**Comparison of point defects in crystals that contain hafnium by gap between filled and empty levels and maximum atomic spin moment**

The table below lists the gap between filled and empty levels and maximum atomic spin moment of 12 point defects in crystals that contain hafnium. All values were calculated with PBE0 in VASP. The geometries used here come from an earlier relaxation with PBEsol, not with the method that produced the tabulated values.

| crystal | crystal structure | defect | gap between filled and empty levels (eV) | max. spin moment of an atom (μB) |
|---|---|---|---|---|
| Zr3HfO8 | I-42m | Ta-doped, cell of 24 atoms | 1.874 | 0.734 |
| Sr2HfTiO6 | I4/m | 8.33% N | 0.000 | 0.601 |
| Hf3TiO8 | I-42m | F interstitial, cell of 25 atoms | 3.746 | 0.474 |
| HfTi3O8 | P2/m | Ti vacancy (site 1 of 2), cell of 23 atoms | 1.480 | 0.616 |
| Ba3Hf2SnO9 | P4/mmm | 11.1% N | 0.000 | 0.609 |
| ZrHfO4 | P-4m2 | Ta-doped, cell of 24 atoms | 1.706 | 0.717 |
| HfO2 | P2_1/c | 12.5% N | 2.371 | 0.512 |
| HfTiO4 | Pmn2_1 | Sb-doped, cell of 24 atoms | 2.371 | 0.259 |
| HfSiO4 | F-43m | Al-doped, cell of 24 atoms | 0.000 | 0.159 |
| ZrHf3O8 | Pmm2 | Ta-doped, cell of 24 atoms | 1.989 | 0.742 |
| ZrHf2TiO8 | P-42m | Li interstitial, cell of 25 atoms | 0.000 | 0.466 |
| Hf2GeO6 | C222 | Al-doped, cell of 36 atoms | 1.401 | 0.204 |

Although the maximum atomic spin moment of the F interstitial in Hf3TiO8 (0.474 μB) nearly matches that of the Li interstitial in ZrHf2TiO8 (0.466 μB), the gap between filled and empty levels of the F interstitial in Hf3TiO8 is 3.746 eV, well away from the 0.000 eV of the Li interstitial in ZrHf2TiO8. If you sort the entries by maximum atomic spin moment, the gap between filled and empty levels does not follow any clear pattern.